**Maximum zone-centre phonon frequency without LO shift, bulk modulus and elastic constant C13 for a set of crystals that contain cobalt**

Below are 20 crystals that contain cobalt. Their maximum zone-centre phonon frequency without LO shift, bulk modulus and elastic constant C13 come from MACE-MPA-0 calculations run in MACE.

| crystal | max. phonon at Γ, no LO shift (cm⁻¹) | bulk modulus (GPa) | C13 (GPa) |
|---|---|---|---|
| ZrCo2Pt2 (I4/mmm) | 185.50 | 163.7 | 124.9 |
| Zr4CoHg (I422) | 192.81 | 113.4 | 86.6 |
| Co2Ni2PdPt3 (P4mm) | 220.41 | 213.1 | 175.8 |
| Nb2Co3Pt3 (P-4m2) | 221.25 | 256.9 | 193.3 |
| Fe2Co2Pd (R3m) | 228.77 | 170.3 | 94.0 |
| Mn2Co3Pt3 (P-4m2) | 235.37 | 203.1 | 158.8 |
| CoNi2Cu4Pt (P4/mmm) | 236.33 | 163.7 | 137.4 |
| FeCo3Cu3Mo (P-4m2) | 241.92 | 170.4 | 137.5 |
| Co2NiPt (R3m) | 246.46 | 208.9 | 119.5 |
| FeCoNi2 (I-4m2) | 246.51 | 192.6 | 156.4 |
| Fe2Co2Ni7Cu (P-4m2) | 259.02 | 193.8 | 153.6 |
| Ta2Co9Mo (R3m) | 270.99 | 232.4 | 138.6 |
| MgFeCo2 (P4/mmm) | 286.23 | 128.2 | 102.8 |
| TaAlCoRu (P4mm) | 337.99 | 222.6 | 156.1 |
| MnAl5Co2Ni2 (P4/mmm) | 346.99 | 153.4 | 126.7 |
| CoBiSO2 (P4mm) | 353.28 | 64.6 | 34.6 |
| CoNiRu2Si8 (R3m) | 358.74 | 165.7 | 151.5 |
| CoPdRu2Si8 (R3m) | 361.24 | 155.6 | 155.2 |
| NbCo6Si3Ge3 (P6mm) | 385.30 | 187.8 | 110.3 |
| HfCoNiSi2 (I-4m2) | 477.99 | 173.1 | 136.8 |

No crystal here has an elastic constant C13 above that of Nb2Co3Pt3, which is 193.3 GPa, and none has one below that of CoBiSO2, which is 34.6 GPa. As a tendency, the crystals with the higher elastic constants C13 are also those with the higher bulk moduli, with some exceptions. One case against the tendency: CoPdRu2Si8 has an elastic constant C13 of 155.2 GPa and Co2NiPt one of 119.5 GPa, but the bulk modulus of CoPdRu2Si8 (155.6 GPa) is lower than that of Co2NiPt (208.9 GPa).